## Minimum direct gaps of crystals that contain beryllium

Below are 9 crystals that contain beryllium. The minimum direct gaps shown for them are HSE06 results from VASP 6.6.1. The structures were relaxed beforehand. That was done with r2SCAN. The mean atomic mass is given by the composition. The calculations do not produce it.

| crystal | minimum direct gap (eV) | mean atomic mass (u) |
|---|---|---|
| BeAg2SnSe4 (I-4) | 1.423 | 82.42 |
| Be5CdTe6 (P31m) | 3.132 | 76.92 |
| Be2TeSe (P-4m2) | 2.650 | 56.15 |
| BeCdSeS (Pmm2) | 2.542 | 58.11 |
| Zn2BeSe2S (Imm2) | 3.202 | 54.96 |
| Be2GeSnSb4 (I-4) | 0.823 | 87.05 |
| BeCd2Se3 (Cc) | 2.265 | 78.46 |
| Lu2BeP2S (P-6m2) | 2.195 | 75.49 |
| La2BeSb2Te (P-6m2) | 1.588 | 109.66 |

Put the minimum direct gap next to the mean atomic mass. Where the minimum direct gap is larger, the mean atomic mass is mostly lower. Compare Be5CdTe6 with BeCdSeS. The minimum direct gap is 3.132 eV for Be5CdTe6 and 2.542 eV for BeCdSeS. The mean atomic mass is 76.92 u for Be5CdTe6 and 58.11 u for BeCdSeS. So here the trend breaks, since the mean atomic mass of Be5CdTe6 is higher. In the table, Zn2BeSe2S has the largest minimum direct gap. That value is 3.202 eV. At the other end sits Be2GeSnSb4, with 0.823 eV.

A word of caution. Some of these crystals exist only on paper. Calculations of this kind cannot tell whether they can be made.